**Films that contain iodine: surface energy and mean nearest-neighbour distance**

Calculations with MACE-MPA-0 in MACE were carried out for 12 films that contain iodine. The table lists the resulting surface energy and mean nearest-neighbour distance.

```
crystal	crystal structure	film	surface energy (J/m²)	mean nearest-neighbour distance (Å)
Y3C2I(11-20)	P-3m1	7.5 Å	1.1	2.48
BaSrPI(11-20)	R3m	4.6 Å	0.4	3.02
MgScSe2I(100)	I-4m2	8.5 Å	0.3	2.66
BiSeI(010)	Pnma	8.4 Å	0.2	2.82
CsBaI3(010)	Pnma	10.5 Å	0.2	3.49
TlPbI3(110)	Cmcm	4.4 Å	0.2	3.21
Cs2IBr(110)	P4/mmm	6.2 Å	0.1	3.74
Tl3ICl2(11-20)	P-6m2	6.9 Å	0.1	3.02
RbAuI3(100)	C2/m	11.7 Å	0.1	2.89
KI(001)	rock salt	14.4 Å	0.1	3.57
CsIBr2(11-20)	R-3m	12.8 Å	0.1	3.00
Li3ICl2(110)	I4/mmm	13.7 Å	0.0	2.54
```

Across these crystals, the surface energy gave no useful indication of the mean nearest-neighbour distance. The mean nearest-neighbour distance ranged from 2.48 Å for Y3C2I(11-20) to 3.74 Å for Cs2IBr(110).